The Fermi velocity and mean nearest-neighbour distance below were calculated for 12 crystals of the CsCl type with rVV10, using Quantum ESPRESSO. The mean atomic mass is derived from the formula alone.

| crystal | mean Fermi velocity (×10⁵ m/s) | mean atomic mass (u) | mean nearest-neighbour distance (Å) |
|---|---|---|---|
| ZrAg | 2.749 | 99.5 | 2.994 |
| ZrCu | 2.852 | 77.4 | 2.842 |
| LaIn | 3.288 | 126.9 | 3.436 |
| LaMg | 3.516 | 81.6 | 3.429 |
| PbSe | 4.402 | 143.1 | 3.298 |
| GaRu | 4.441 | 85.4 | 2.636 |
| AlRh | 4.756 | 64.9 | 2.618 |
| ScRu | 5.206 | 73.0 | 2.792 |
| AlRu | 5.304 | 64.0 | 2.618 |
| ZnCu | 12.826 | 64.5 | 2.579 |
| ZnAg | 13.852 | 86.6 | 2.776 |
| ZnAu | 14.475 | 131.2 | 2.780 |

The Fermi velocity is highest for ZnAu, at 14.475 ×10⁵ m/s, and lowest for ZrAg, at 2.749 ×10⁵ m/s. Crystals with a higher Fermi velocity mostly have a smaller mean nearest-neighbour distance. Compare ZnAu with AlRh. With 14.475 ×10⁵ m/s, ZnAu has the higher Fermi velocity (against 4.756 ×10⁵ m/s), yet its mean nearest-neighbour distance of 2.780 Å is larger than the 2.618 Å of AlRh. PbSe and GaRu have nearly the same Fermi velocity (4.402 ×10⁵ m/s and 4.441 ×10⁵ m/s) but clearly different mean nearest-neighbour distances (3.298 Å and 2.636 Å).